### Table: Drude plasma energy, density, mean nearest-neighbour distance and basal-plane product of resistivity and mean free path of crystals of space group P4/nmm that contain gold

Here you find 6 crystals of space group P4/nmm that contain gold, each with its Drude plasma energy, density, mean nearest-neighbour distance and basal-plane product of resistivity and mean free path. These numbers come from PBEsol calculations run in VASP.

\begin{tabular}{lrrrr}
\hline
crystal & Drude plasma energy (eV) & density (g/cm³) & mean nearest-neighbour distance (Å) & basal-plane product of resistivity and mean free path (×10⁻¹⁶ Ω m²) \\
\hline
TaAu & 4.4 & 18.26 & 2.808 & 7.8 \\
AuRh & 4.9 & 16.30 & 2.682 & 7.9 \\
AgAu & 8.7 & 15.08 & 2.856 & 8.3 \\
VAu & 4.3 & 13.70 & 2.640 & 7.8 \\
TiAu & 4.0 & 12.39 & 2.701 & 11.2 \\
ZrAu & 4.6 & 12.38 & 2.849 & 11.7 \\
\hline
\end{tabular}

On the whole, a higher density tends to come with a smaller basal-plane product of resistivity and mean free path. An exception: AuRh has a density of 16.30 g/cm³ and VAu one of 13.70 g/cm³, so the density of AuRh is higher. Even so, the basal-plane product of resistivity and mean free path of AuRh (7.9 ×10⁻¹⁶ Ω m²) is larger than that of VAu (7.8 ×10⁻¹⁶ Ω m²). The density is highest for TaAu (18.26 g/cm³) and lowest for ZrAu (12.38 g/cm³).